Calculated maximum atomic spin moment and gap between filled and empty levels of nickel-doped crystals

Calculations with r2SCAN+rVV10 in the unnamed code gave the maximum atomic spin moment and gap between filled and empty levels shown below for 9 nickel-doped crystals. The geometries used here come from an earlier relaxation with r2SCAN.

```
crystal	crystal structure	defect	max. spin moment of an atom (μB)	gap between filled and empty levels (eV)
Li6BrClO2	P4/mmm	Ni-doped, cell of 30 atoms	0.8	1.04
Cd2AgCCl	P4mm	Ni-doped, cell of 30 atoms	0.8	0.41
ZnAlInO4	Imma	Ni-doped, cell of 28 atoms	0.8	0.27
Cu2ZnSnSe4	I-4	Ni-doped, cell of 32 atoms	0.9	0.00
SnS	Pnma	Ni-doped, cell of 32 atoms	1.3	0.33
Zn2CdO3	Cmc2_1	Ni-doped, cell of 24 atoms	1.6	0.00
LiSiBO4	I-4	Ni-doped, cell of 35 atoms	1.9	1.74
KFeSe2	C2/c	Ni-doped, cell of 32 atoms	3.3	0.62
CrFeO3	R-3	Ni-doped, cell of 40 atoms	3.8	0.00
```

For these crystals, the maximum atomic spin moment is not a useful indicator of the gap between filled and empty levels.